## Calculated elastic constant C11, estimated Vickers hardness and elastic constant C12 of crystals of space group P3m1

For 9 crystals of space group P3m1 I have computed the elastic constant C11, estimated Vickers hardness and elastic constant C12 with PBE, using VASP. The results are collected in the table below.

```
crystal,C11 (GPa),estimated Vickers hardness (GPa),C12 (GPa)
Si5SnC6,417.13,23.44,95.45
Si3Ge,170.56,8.91,44.08
Al3AsP2,144.95,6.73,47.89
Al3As2P,136.07,6.36,44.32
Si3Sn,129.32,6.65,40.63
AlInP2,122.47,5.61,47.86
AlIn2As2P,106.99,4.79,37.77
In2AsP,91.99,4.09,38.21
In2SbP,74.86,3.34,32.98
```

Of the crystals in the table, Si5SnC6 has the highest elastic constant C12, 95.45 GPa, and In2SbP the lowest, 32.98 GPa. By and large, elastic constant C12 and elastic constant C11 move in the same direction in this table. I note an exception in AlInP2 and Si3Ge. Although AlInP2 has a higher elastic constant C12 (47.86 GPa) than Si3Ge (44.08 GPa), its elastic constant C11 of 122.47 GPa is lower than the 170.56 GPa found for Si3Ge. Among the crystals that contain silicon, of which there are 3, the elastic constant C12 averages 60.05 GPa, while among the rest it averages 41.51 GPa.